# Summary of formation energy and mean nearest-neighbour distance for crystals that contain cadmium

The table lists the formation energy and mean nearest-neighbour distance of 13 crystals that contain cadmium, calculated with r2SCAN in VASP 6.6.1.

```
crystal                formation energy (eV/atom)  mean nearest-neighbour distance (Å)
La3CdHg2 (P-3m1)                           −0.516                               3.3299
InCdGe (half-Heusler)                       0.148                               2.9009
TiCd (CsCl type)                            0.060                               2.8864
Cd5Se4S (Immm)                             −0.655                               2.7997
Cd2TeSe (Pmn2_1)                           −0.643                               2.7022
CdCu4HgSn2Te8 (Amm2)                       −0.235                               2.6432
Cd4TeSe2S (P1)                             −0.699                               2.6245
MnCdS2 (R3m)                               −0.929                               2.4545
Zn2CdHgSe2S2 (P3m1)                        −0.677                               2.4193
CdP2 (P4_32_12)                            −0.196                               2.2939
Zn3CdO4 (R3m)                              −1.495                               1.9870
MgZn2CdO4 (R3m)                            −1.808                               1.9859
CaCdH2Cl2O2 (P3m1)                         −1.809                               1.7306
```

Values of the formation energy range from −1.809 eV/atom for CaCdH2Cl2O2 to 0.148 eV/atom for InCdGe. Crystals with a larger mean nearest-neighbour distance tend to have a higher formation energy as well, though not without exceptions. An exception is seen for Cd5Se4S and CdP2: Cd5Se4S has the larger mean nearest-neighbour distance of the two (2.7997 Å against 2.2939 Å), yet its formation energy is lower (−0.655 eV/atom against −0.196 eV/atom). The 3 crystals that contain oxygen have a mean formation energy of −1.704 eV/atom, the others one of −0.434 eV/atom.